The formation energy, minimum optical phonon frequency and isotopically pure lattice thermal conductivity at 300 K listed here for 7 crystals of two elements are calculated values (r2SCAN+D3(BJ), VASP).

```
crystal  structure  formation energy (eV/atom)  min. optical phonon at Γ (cm⁻¹)  lattice thermal conductivity at 300 K, single isotopes (W/(m K))
SbP5            Cm                       0.087                               81                                                              12.7
AsP5            Cm                       0.034                               88                                                              22.1
SnSe2    CdI2 type                      -0.441                              123                                                               7.0
SnS2     CdI2 type                      -0.581                              209                                                              11.7
NiO2     CdI2 type                      -0.888                              531                                                             307.3
BeS          P-3m1                      -1.132                              171                                                              70.0
HfS2     CdI2 type                      -1.896                              159                                                              14.0
```

NiO2 has the highest minimum optical phonon frequency in the table (531 cm⁻¹), and SbP5 has the lowest minimum optical phonon frequency (81 cm⁻¹). In this table, a higher formation energy usually comes with a lower minimum optical phonon frequency. Not every pair fits. Although the formation energy of SnS2 is higher than that of HfS2 (-0.581 eV/atom, -1.896 eV/atom), its minimum optical phonon frequency, 209 cm⁻¹, is higher than the 159 cm⁻¹ of HfS2.